Results for crystals of three elements: mean nearest-neighbour distance, effective hole mass and formation energy

The table lists mean nearest-neighbour distance, effective hole mass and formation energy for 13 crystals of three elements. All values were calculated with r2SCAN in VASP.

| crystal | mean nearest-neighbour distance (Å) | hole mass (mₑ) | formation energy (eV/atom) |
|---|---|---|---|
| ZrSiO4 (P2_12_12) | 1.81 | 1.6 | -3.123 |
| MnSO4 (Cmcm) | 1.58 | 1.3 | -1.781 |
| SiGeO4 (P2_1/c) | 1.78 | 1.3 | -2.372 |
| KNaBr2 (P-3m1) | 3.08 | 1.2 | -1.955 |
| Sc2ZnO4 (R3m) | 2.02 | 1.1 | -3.140 |
| Cs3P2Cl9 (P-3m1) | 2.61 | 1.0 | -1.420 |
| LiNbO2 (P6_3/mmc) | 2.12 | 0.7 | -2.668 |
| Ba5Se4S (Immm) | 3.28 | 0.6 | -2.394 |
| Cu2HgBr4 (I-42m) | 2.48 | 0.5 | -0.539 |
| Cu2HgI4 (I-42m) | 2.65 | 0.5 | -0.415 |
| Li2SnTe3 (Cm) | 2.70 | 0.5 | -0.617 |
| GaBP2 (P3m1) | 2.08 | 0.3 | -0.215 |
| Cd4Te3Se (I-42m) | 2.74 | 0.2 | -0.605 |

The effective hole mass and the formation energy tend to move in opposite directions in this table. The tendency does not hold for MnSO4 and LiNbO2. Here MnSO4 has the larger effective hole mass, 1.3 mₑ against 0.7 mₑ, but a higher formation energy, -1.781 eV/atom against -2.668 eV/atom. Another case is SiGeO4 compared with Sc2ZnO4. SiGeO4 has the larger effective hole mass of the two, 1.3 mₑ, while Sc2ZnO4 has 1.1 mₑ. However, the formation energy of SiGeO4 is -2.372 eV/atom, which is higher than the value for Sc2ZnO4, -3.140 eV/atom.